The following table collects the lattice parameter b, mean nearest-neighbour distance, density and formation energy for 13 crystals of space group Pm that contain boron. Every entry comes from a calculation with LDA in VASP.

```
crystal      b (Å)  mean nearest-neighbour distance (Å)  density (g/cm³)  formation energy (eV/atom)
MnFe2NiB4   2.9413                               1.9325            7.317                     −0.4717
Fe2CoNiB4   3.0053                               1.9408            7.567                     −0.4868
Mn2Fe5NiB4  4.0182                               2.0706            8.207                     −0.4044
FeCoPt2B4   3.0261                               1.9501           12.469                     −0.2589
Mn2Fe5PtB4  4.1119                               2.0556            9.893                     −0.3468
Mn2Fe5CoB4  4.0122                               2.0751            8.245                     −0.4234
FeCo2NiB4   3.0317                               1.9360            7.687                     −0.4944
Al2InBSb4   4.1894                               2.4844            5.174                      0.1231
Al2InBAs4   3.8557                               2.2834            4.728                     −0.1480
In7BAs2P6   4.0549                               2.3872            5.074                     −0.1095
Al2InBP4    3.6974                               2.1875            3.373                     −0.2908
Fe2NiPdB4   3.0648                               1.9525            8.189                     −0.3222
FeCoNi2B4   2.9815                               1.9346            7.589                     −0.4453
```

Of all the crystals listed, Al2InBSb4 has the largest lattice parameter b, 4.1894 Å, while MnFe2NiB4 has the smallest, 2.9413 Å. In most rows, the lattice parameter b is larger when the mean nearest-neighbour distance is larger. This is a tendency rather than a strict rule. A departure from this is found for Al2InBAs4 and Mn2Fe5PtB4. Although the mean nearest-neighbour distance of Al2InBAs4 is larger (2.2834 Å versus 2.0556 Å), its lattice parameter b is smaller (3.8557 Å versus 4.1119 Å). The mean lattice parameter b is 3.1738 Å for the 6 crystals that contain nickel and 3.8497 Å for those that do not. A simple case is Al2InBP4 3.6974 Å, Al2InBAs4 3.8557 Å, Al2InBSb4 4.1894 Å. Moving down the group, the lattice parameter b increases at every step.